Results for crystals of space group P4/mmm that contain oxygen: band gaps

For 9 crystals of space group P4/mmm that contain oxygen, the table gives the band gaps. The values come from calculations with optB88-vdW, carried out in VASP. A separate relaxation with PBE supplied the crystal structures. The column of mean atomic masses is taken from the formulas rather than computed.

<table>
<tr><th>crystal</th><th>band gap (eV)</th><th>mean atomic mass (u)</th></tr>
<tr><td>IrMoO6</td><td>0.00</td><td>48</td></tr>
<tr><td>NaZr2BiO6</td><td>1.82</td><td>51</td></tr>
<tr><td>Sr2TiSnO6</td><td>1.85</td><td>44</td></tr>
<tr><td>RbZr2BiO6</td><td>1.96</td><td>57</td></tr>
<tr><td>LiZr2BiO6</td><td>1.82</td><td>49</td></tr>
<tr><td>Ca2TiSnO6</td><td>1.77</td><td>34</td></tr>
<tr><td>KZr2BiO6</td><td>1.98</td><td>53</td></tr>
<tr><td>TiCdSO2</td><td>0.00</td><td>45</td></tr>
<tr><td>CsZr2BiO6</td><td>1.95</td><td>62</td></tr>
</table>

For the 5 crystals that contain zirconium, the mean band gap is 1.91 eV. It is 0.91 eV for all other crystals. The band gap broadly follows the mean atomic mass. The tendency does not hold for IrMoO6 and Sr2TiSnO6. Although the mean atomic mass is higher for IrMoO6, at 48 u compared with 44 u, its band gap of 0.00 eV is smaller than the 1.85 eV of Sr2TiSnO6.